Listed: minimum direct gap, ionisation energy and electron affinity of 11 films that contain indium, computed with PBEsol in VASP. The geometries used here come from an earlier relaxation with PBE.

| crystal | crystal structure | film | minimum direct gap (eV) | ionisation energy (eV) | electron affinity (eV) |
|---|---|---|---|---|---|
| InSb(11-20) | wurtzite | 4.7 Å | 1.377 | 5.049 | 3.672 |
| AlIn3P4(010) | Cm | 10.3 Å | 1.269 | 5.340 | 4.251 |
| Al2In3P5(11-20) | R3m | 4.1 Å | 2.050 | 5.703 | 3.729 |
| AlGaInAs3(010) | Imm2 | 8.3 Å | 1.079 | 5.043 | 4.024 |
| In2SbAs(110) | – | 9 Å, As at the surface | 0.558 | 4.782 | 4.223 |
| AlInO3(11-20) | R3c | 10.4 Å | 1.702 | 6.670 | 4.969 |
| AlInAsP(11-20) | R3m | 8.2 Å | 1.446 | 5.337 | 4.029 |
| AlInSbAs(11-20) | R3m | 6.5 Å | 0.300 | 4.978 | 4.769 |
| InN(11-20) | wurtzite | 7.1 Å | 0.600 | 5.406 | 4.897 |
| LiInTe2(110) | I-42d | 13.8 Å | 1.561 | 5.625 | 4.064 |
| GaInP2(11-20) | P3m1 | 8.1 Å | 1.630 | 5.447 | 3.816 |

The minimum direct gap ranges from 0.300 eV for AlInSbAs(11-20) to 2.050 eV for Al2In3P5(11-20). Where the minimum direct gap is larger, the ionisation energy is usually higher as well. The trend is not followed by InSb(11-20) and InN(11-20). The minimum direct gap of InSb(11-20) is larger (1.377 eV, against 0.600 eV for InN(11-20)), while the ionisation energy of InSb(11-20), at 5.049 eV, is lower than the 5.406 eV of InN(11-20). Averaged over the 3 crystals that contain antimony, the minimum direct gap is 0.745 eV. Over the remaining crystals it is 1.417 eV.